The table below lists the maximum atomic spin moment and gap between filled and empty levels of 7 point defects in crystals that contain tungsten, all calculated with PBE in CP2K 2026.2. Structural relaxation was carried out beforehand with r2SCAN, and the resulting structures were used without further change.

| crystal | crystal structure | defect | max. spin moment of an atom (μB) | gap between filled and empty levels (eV) |
|---|---|---|---|---|
| Zn6WTeN8 | Pm | 6.25% C | 0.5 | 0.217 |
| K2WO4 | C2/m | W vacancy, cell of 27 atoms | 1.6 | 2.121 |
| WMoO6 | P4cc | Mo vacancy, cell of 31 atoms | 0.0 | 0.000 |
| Cu2WP2Cl2 | – | P vacancy, sheet, cell of 27 atoms | 0.5 | 0.154 |
| GaCuW2O8 | P2 | 12.5% N | 0.7 | 1.341 |
| WSeS | – | 14.3% Bi, sheet | 0.2 | 0.000 |
| WMoSe2S2 | – | Bi-doped, sheet, cell of 36 atoms | 0.3 | 0.102 |

A larger maximum atomic spin moment usually goes with a larger gap between filled and empty levels in this table. The 3 crystals that contain oxygen have a mean gap between filled and empty levels of 1.154 eV, compared with 0.118 eV for the others.